The net spin moments per atom of 15 crystals of space group Cmmm were computed in GPAW 26.7.0 at the revPBE level and are listed here. All calculations use structures previously relaxed with PBEsol. The mean atomic mass comes from the chemical formula, not from the calculations.

```
crystal     net moment per atom (μB)  mean atomic mass (u)
ZnCu3F8                          0.2                  34.0
Co3Cu2Pt                         0.9                  83.2
IrRu                             0.4                 146.6
NbFeSe2O2                        0.6                  56.4
TiTaO4                           0.1                  48.8
NbRuO4                           0.1                  43.0
Co2NiPt3                         0.9                 127.0
MnNiF4                           0.5                  31.6
Fe3Co2Ni                         2.0                  57.3
Fe4TeSeO12                       0.3                  34.6
MnCrO4                           0.2                  28.5
InFe2                            0.0                  75.5
MnAl4Co2Ni                       0.1                  42.4
Fe2Sn                            0.0                  76.8
NbVO4                            0.3                  34.6
```

The 4 crystals that contain cobalt have a mean net spin moment per atom of 1.0 μB, the others one of 0.2 μB. Across the table, the net spin moment per atom says little about the mean atomic mass.